# How crystals of space group P4_2/mnm compare: minimum direct gap, density, formation energy and volume per atom

The table lists 8 crystals of space group P4_2/mnm. For each one it gives the minimum direct gap, density, formation energy and volume per atom. All values were calculated with r2SCAN in VASP 6.6.1.

| crystal | minimum direct gap (eV) | density (g/cm³) | formation energy (eV/atom) | volume per atom (Å³) |
|---|---|---|---|---|
| In3Os | 0.9 | 9.7 | -0.08 | 22.80 |
| In3Ru | 0.8 | 8.2 | -0.24 | 22.57 |
| HfNb2O6 | 0.4 | 7.0 | -3.14 | 12.06 |
| CdS | 1.7 | 4.5 | -0.76 | 26.74 |
| Al3Ru | 1.0 | 4.4 | -0.53 | 17.24 |
| AlSb | 1.3 | 4.0 | -0.18 | 31.08 |
| AlAs | 2.0 | 3.5 | -0.56 | 23.94 |
| AlP | 2.2 | 2.2 | -0.68 | 21.42 |

Sort the crystals by minimum direct gap, and the density mostly falls as you go. In3Os and HfNb2O6 go against the trend. The minimum direct gap is 0.9 eV for In3Os and 0.4 eV for HfNb2O6. But the density is 9.7 g/cm³ for In3Os and 7.0 g/cm³ for HfNb2O6, so it is higher for In3Os. The minimum direct gap ranges from 0.4 eV for HfNb2O6 up to 2.2 eV for AlP.